Below are the mean nearest-neighbour distance and surface energy of 14 films with (010) faces. All values come from PET-MAD-S 1.6 calculations run in UPET 0.3.1.

```
crystal,crystal structure,film,mean nearest-neighbour distance (Å),surface energy (J/m²)
LiAg3Br4(010),C2/m,6.1 Å,2.674,0.357
CaF2(010),Pmc2_1,8.3 Å,2.225,0.814
AlIn3As4(010),Cm,8.4 Å,2.532,0.610
PtIrSi2(010),P2_1/m,5.3 Å,2.349,1.956
Al3Cu2(010),C2/m,13.1 Å,2.519,1.294
CuAg2Sn(010),P2_1/m,9.1 Å,2.701,0.806
AuPtSn8(010),C222,11.8 Å,2.789,0.388
TaNbGa6(010),C2/m,7.7 Å,2.619,1.596
Al2CuRh(010),C2/m,7.1 Å,2.505,1.807
HfMoAs4(010),Cm,5.0 Å,2.519,1.584
Pt2SiGe(010),P2_1/m,3.7 Å,2.438,0.979
GaAlSb2(010),Cm,8.4 Å,2.778,0.489
InAgBi(010),Imm2,6.3 Å,2.916,0.403
TiVWN3(010),Amm2,8.5 Å,2.048,3.102
```

The mean nearest-neighbour distance ranges from 2.048 Å for TiVWN3(010) to 2.916 Å for InAgBi(010). Crystals with a larger mean nearest-neighbour distance tend to have a lower surface energy, though not without exception. The tendency does not hold for TaNbGa6(010) and CaF2(010). Although TaNbGa6(010) has a larger mean nearest-neighbour distance (2.619 Å against 2.225 Å), its surface energy is higher (1.596 J/m² against 0.814 J/m²). With mean nearest-neighbour distance values of 2.532 Å and 2.505 Å, AlIn3As4(010) and Al2CuRh(010) are close in mean nearest-neighbour distance. Their surface energy values, 0.610 J/m² and 1.807 J/m², are not.